**Crystals that contain tin: calculated density, formation energy and volume per atom**

The density, formation energy and volume per atom reported here for 6 crystals that contain tin are calculated values. I obtained them with vdW-DF-C09, as implemented in SIESTA, and list them in the table. The mean atomic mass column requires no calculation, as it is determined by the formula of each crystal.

| crystal | density (g/cm³) | formation energy (eV/atom) | volume per atom (Å³) | mean atomic mass (u) |
|---|---|---|---|---|
| Ag2HgSnSe4 (I-42m) | 6.38 | −0.1342 | 27.7 | 106.4 |
| Sr2Ca2GeSn (Pmn2_1) | 3.89 | −0.7808 | 31.7 | 74.5 |
| Cs3Sn2PbBr9 (P-3m1) | 4.53 | −1.7339 | 38.2 | 104.2 |
| Au2HgSnSe4 (I-42m) | 7.68 | 0.0386 | 27.8 | 128.6 |
| CaSn3Se2S2 (P4/mmm) | 5.01 | −1.0208 | 25.6 | 77.3 |
| Cu2HgSnSe4 (I-42m) | 6.44 | −0.1904 | 24.6 | 95.3 |

Crystals with a higher density tend to have a higher formation energy as well, although the trend is not strict. This does not hold for Cs3Sn2PbBr9 and Sr2Ca2GeSn. Although Cs3Sn2PbBr9 has the higher density (4.53 g/cm³ against 3.89 g/cm³), its formation energy (−1.7339 eV/atom) is lower than that of Sr2Ca2GeSn (−0.7808 eV/atom). The formation energy ranges from −1.7339 eV/atom for Cs3Sn2PbBr9 to 0.0386 eV/atom for Au2HgSnSe4.